**How crystals of space group I4/mmm that contain nitrogen compare in density of states near the Fermi level, density and mean nearest-neighbour distance**

For 14 crystals of space group I4/mmm that contain nitrogen, we calculate the density of states near the Fermi level, density and mean nearest-neighbour distance with PBEsol, running the calculations in Quantum ESPRESSO 7.5, and collect the results in the table below. The mean atomic mass is simple arithmetic on the formula, not an output of the calculations.

| crystal | DOS within 0.2 eV of the Fermi level (states/eV per atom) | density (g/cm³) | mean atomic mass (u) | mean nearest-neighbour distance (Å) |
|---|---|---|---|---|
| Ti5C2N3 | 0.3 | 5.3 | 31 | 2.11 |
| Ti2VN3 | 0.5 | 5.8 | 31 | 2.05 |
| Ti2MoN3 | 0.5 | 6.8 | 39 | 2.10 |
| TiNb2N3 | 0.5 | 7.5 | 46 | 2.13 |
| Zr4NbN5 | 0.3 | 7.6 | 53 | 2.24 |
| ZrNb2N3 | 0.4 | 8.1 | 53 | 2.18 |
| La3Ni2B2N3 | 0.4 | 7.2 | 60 | 2.02 |
| Hf2Nb2AlN5 | 0.3 | 10.1 | 64 | 2.12 |
| Hf2Nb2CrN5 | 0.4 | 10.5 | 66 | 2.11 |
| Zr2HfCN2 | 0.3 | 9.3 | 67 | 2.28 |
| Hf5C2N3 | 0.2 | 13.6 | 96 | 2.26 |
| Hf3CN2 | 0.2 | 13.6 | 96 | 2.25 |
| Hf4N3 | 0.4 | 13.8 | 108 | 2.21 |
| W4N3 | 0.7 | 16.9 | 111 | 2.12 |

W4N3 has the highest density in the table, 16.9 g/cm³, while Ti5C2N3 has the lowest, 5.3 g/cm³. Crystals with a higher density mostly have a higher mean atomic mass as well. With a density of 7.6 g/cm³, Zr4NbN5 outranks La3Ni2B2N3 at 7.2 g/cm³. Its mean atomic mass, however, comes out lower: 53 u for Zr4NbN5 against 60 u for La3Ni2B2N3. Although its atoms are heavier, La3Ni2B2N3 is less dense than Zr4NbN5. Density equals mean atomic mass over volume per atom, and each atom of La3Ni2B2N3 occupies 13.712 Å³, compared with 11.522 Å³ in Zr4NbN5. That extra room explains the difference. Among the crystals, 4 contain titanium. Their mean density is 6.3 g/cm³, against 11.1 g/cm³ for all the others.